### A comparison of mean nearest-neighbour distance, density, minimum optical phonon frequency and maximum zone-centre phonon frequency without LO shift among crystals that contain potassium

For each of 17 crystals that contain potassium, we calculated the mean nearest-neighbour distance, density, minimum optical phonon frequency and maximum zone-centre phonon frequency without LO shift with PET-OMat-S+D3(BJ), using UPET.

\begin{tabular}{lrrrrr}
\hline
crystal & structure & mean nearest-neighbour distance (Å) & density (g/cm³) & min. optical phonon at Γ (cm⁻¹) & max. phonon at Γ, no LO shift (cm⁻¹) \\
\hline
K2Ag2TeSe & P4mm & 3.0063 & 5.1 & 34.18 & 147.78 \\
K2BrCl & R-3m & 3.1829 & 2.4 & 88.43 & 151.74 \\
K5Sr2As3 & I4/mmm & 3.3329 & 2.8 & 39.31 & 156.39 \\
K3Na2Cl5 & Immm & 2.9036 & 2.1 & 48.40 & 207.65 \\
RbKLa2S4 & C2/m & 2.9817 & 3.8 & 71.27 & 252.93 \\
K2CuCl4 & P4/mmm & 2.5436 & 2.4 & 67.11 & 293.33 \\
K4CdAsP & R3m & 2.9322 & 2.5 & 41.44 & 328.03 \\
K2TlAgF6 & Fm-3m & 2.4116 & 4.5 & -100.42 & 407.94 \\
K2MgFeF6 & C2/m & 2.1782 & 3.3 & 97.77 & 453.54 \\
K2MgMnF6 & C2/m & 2.1901 & 3.2 & 83.16 & 460.81 \\
K2InAgF6 & Fm-3m & 2.3339 & 3.9 & -100.95 & 495.27 \\
K4PbSeC & R3m & 2.8818 & 2.9 & 19.33 & 619.33 \\
KNbO3 & C2/m & 2.1140 & 3.7 & -37.64 & 717.19 \\
RbK3Cr2O8 & P-3m1 & 1.9482 & 2.7 & -58.96 & 946.68 \\
K3Cr2CuO8 & P-3m1 & 1.9207 & 3.3 & 64.58 & 952.51 \\
K3LiCr2O8 & P-3m1 & 1.9180 & 2.8 & 42.86 & 960.82 \\
CsKMnH6 & F-43m & 1.9675 & 2.5 & 76.09 & 1700.89 \\
\hline
\end{tabular}

K5Sr2As3 has the largest mean nearest-neighbour distance in the set, at 3.3329 Å, while the smallest mean nearest-neighbour distance belongs to K3LiCr2O8, at 1.9180 Å. There is a general trend for the mean nearest-neighbour distance to fall as the maximum zone-centre phonon frequency without LO shift rises, although it does not hold for every crystal. The trend has exceptions. K4PbSeC has a higher maximum zone-centre phonon frequency without LO shift than K2MgFeF6 (619.33 cm⁻¹ against 453.54 cm⁻¹), yet its mean nearest-neighbour distance, 2.8818 Å, is larger than that of K2MgFeF6, 2.1782 Å.

Some frequencies in the table are listed as negative. By convention, these are imaginary frequencies, and they show that the structure, as given, is not stable. Calculations of this kind do not show whether all of these crystals can be made, and some of them exist only on paper.